Point defects in crystals that contain germanium and their change in volume per atom and distance to the site's neighbours

This table covers 10 point defects in crystals that contain germanium. It shows the change in volume per atom and distance to the site's neighbours of each. The values were computed with PBE, using VASP 6.6.1.

| crystal | crystal structure | defect | change in volume (%) | mean distance to neighbours (Å) |
|---|---|---|---|---|
| Si2GeN4 | Pm | Ce-doped, cell of 28 atoms | 6.8 | 2.1249 |
| Si2Ge5Sn | R3m | 25% Sb | 4.5 | 2.7950 |
| Si5Ge3 | Cm | 16.7% Bi | 4.5 | 2.6975 |
| MgZnGe2O6 | R3 | In-doped, cell of 40 atoms | 3.6 | 2.2087 |
| Si4GeSnN8 | Pm | C-doped, cell of 28 atoms | 1.7 | 1.8445 |
| Zr2TiGeO8 | Pmmm | F-doped, cell of 36 atoms | 1.4 | 2.2817 |
| Si3GeO8 | C2 | Ag-doped, cell of 24 atoms | 0.6 | 1.9797 |
| Si3Ge7 | R3m | Ga-doped, cell of 30 atoms | 0.5 | 2.4526 |
| Si5Ge | Cmc2_1 | 16.7% P | -0.9 | 2.3409 |
| Si7Ge3 | C2 | P-doped, cell of 30 atoms | -1.3 | 2.3574 |

The distance to the site's neighbours ranges from 1.8445 Å to 2.7950 Å. The low end is C-doped Si4GeSnN8. The high end is Si2Ge5Sn with 25% Sb. The distance to the site's neighbours and the change in volume per atom seem unrelated in this set.